Computed volume per atom, net spin moment per atom and formation energy of crystals of space group C2/m

The table lists the volume per atom, net spin moment per atom and formation energy of 13 crystals of space group C2/m, calculated at the PBEsol level with VASP.

\begin{tabular}{lrrr}
\hline
crystal & volume per atom (Å³) & net moment per atom (μB) & formation energy (eV/atom) \\
\hline
MnSbS2Br & 21.96 & 1.0 & -0.5303 \\
TiNb2VSe8 & 20.42 & 0.2 & -0.7565 \\
CoPd5 & 14.01 & 0.6 & 0.0302 \\
Nb2Co7 & 11.60 & 0.6 & -0.1437 \\
CrAuO2 & 11.58 & 0.0 & -1.3192 \\
Fe6Co4NiPt & 11.37 & 1.9 & 0.0094 \\
FeCo3Ni3Pt & 11.17 & 1.2 & -0.0303 \\
Mn2Fe3 & 10.71 & 1.6 & 0.0682 \\
ZrHf2VO8 & 10.18 & 0.1 & -3.1817 \\
NaVO2 & 10.01 & 0.0 & -2.1486 \\
CdNi3O4 & 9.85 & 0.0 & -0.6743 \\
LiInCo2O4 & 9.77 & 0.8 & -1.1959 \\
LiNiO2 & 8.27 & 0.2 & -1.3582 \\
\hline
\end{tabular}

The formation energy ranges from -3.1817 eV/atom for ZrHf2VO8 to 0.0682 eV/atom for Mn2Fe3. A larger net spin moment per atom is, for the most part, accompanied by a higher formation energy. One departure from the trend concerns LiNiO2 and CdNi3O4: the net spin moment per atom of LiNiO2 is larger (0.2 μB versus 0.0 μB), yet its formation energy (-1.3582 eV/atom) is lower than that of CdNi3O4 (-0.6743 eV/atom).